Table 1 lists the ionisation energy, electron affinity and band gap of 14 sheets that contain selenium. I calculated all values with r2SCAN in GPAW 26.7.0. All calculations start from structures that I relaxed previously with PBE+D3(BJ).

```
crystal                            form  ionisation energy (eV)  electron affinity (eV)  band gap (eV)
MoSeS                          2 layers                   4.682                    3.74           0.95
WSe2                           2 layers                   5.127                    3.72           1.43
MoSe2                          4 layers                   5.135                    4.17           0.97
Bi2Te2Se        turned 180°, Te over Te                   5.366                    4.39           0.98
Hf2TiSe6                       2 layers                   5.563                    5.33           0.24
InSe                           3 layers                   5.754                    4.58           1.17
GaSe            turned 180°, Se over Ga                   5.756                    3.73           2.03
HfSe2     parallel, Se over a deeper Se                   5.781                    5.03           0.75
Al2SeS                         3 layers                   5.918                    4.11           1.81
PtSe2                      single layer                   5.952                    4.40           1.55
GeSnSe4                        2 layers                   6.021                    5.66           0.36
HfSnSe4                    single layer                   6.095                    5.19           0.90
HfSn3Se8                   single layer                   6.114                    5.79           0.33
SnSe2                      single layer                   6.289                    5.24           1.05
```

As a rule, though not without exception, a crystal with a larger electron affinity has a smaller band gap here. I find a departure from this tendency in InSe and MoSeS. The electron affinity is 4.58 eV for InSe and 3.74 eV for MoSeS, so it is larger for InSe, yet the band gap of InSe, 1.17 eV, is larger than the 0.95 eV of MoSeS. I also find the opposite behaviour for Al2SeS and WSe2, where the larger electron affinity belongs to Al2SeS (4.11 eV, compared with 3.72 eV for WSe2) but the band gap of Al2SeS, 1.81 eV, is larger than the 1.43 eV obtained for WSe2. The mean band gap is 0.56 eV among the 4 crystals that contain hafnium and 1.23 eV among those that do not. I find the largest band gap for GaSe (2.03 eV) and the smallest band gap for Hf2TiSe6 (0.24 eV). The crystals MoSe2 and Al2SeS have nearly the same electron affinity, 4.17 eV and 4.11 eV, yet their band gaps differ clearly, 0.97 eV against 1.81 eV.